For 18 crystals of space group Cm we calculated the volume per atom and maximum zone-centre phonon frequency without LO shift with PET-OMAD-S in UPET, and the results are in the table below.

```
crystal      volume per atom (Å³)  max. phonon at Γ, no LO shift (cm⁻¹)
Ta2NbMoC4                    10.8                                712.82
Zr3Hf5N8                     11.5                                560.91
Y2Sc4InN7                    12.2                                616.45
Al3B3P2N4                    12.4                               1327.29
Si4GeSn2C5                   13.5                                789.30
Al2In6AsN7                   15.4                                718.87
Si3Ge2SnC2                   15.8                                861.95
TaNbAsP                      16.3                                394.90
Si9GeC2                      16.4                                731.14
Al4AsP3                      21.0                                428.01
Al7As3P4                     21.4                                423.47
SiGe11                       22.5                                373.71
Zn2Be2Te3S                   22.6                                546.57
In6Sb2As3P                   24.4                                293.09
Si3GeSn2                     24.7                                453.08
Al4Sb2AsP                    25.1                                397.53
Au2HgSnSe3S                  25.5                                305.44
Zn2Cd2Te3S                   28.5                                263.56
```

In terms of volume per atom, Ta2NbMoC4 sits at the low end with 10.8 Å³ and Zn2Cd2Te3S at the high end with 28.5 Å³. There is a rough trend that the volume per atom is smaller where the maximum zone-centre phonon frequency without LO shift is higher. Si3Ge2SnC2 and Zr3Hf5N8 do not follow this. The maximum zone-centre phonon frequency without LO shift of Si3Ge2SnC2 is higher (861.95 cm⁻¹ versus 560.91 cm⁻¹), but its volume per atom of 15.8 Å³ is larger than the 11.5 Å³ of Zr3Hf5N8. Likewise, Zn2Be2Te3S has the higher maximum zone-centre phonon frequency without LO shift when set against TaNbAsP (546.57 cm⁻¹ and 394.90 cm⁻¹), yet its volume per atom is larger, with 22.6 Å³ for Zn2Be2Te3S and 16.3 Å³ for TaNbAsP. The 3 crystals that contain sulfur have a mean volume per atom of 25.5 Å³, the others one of 17.6 Å³.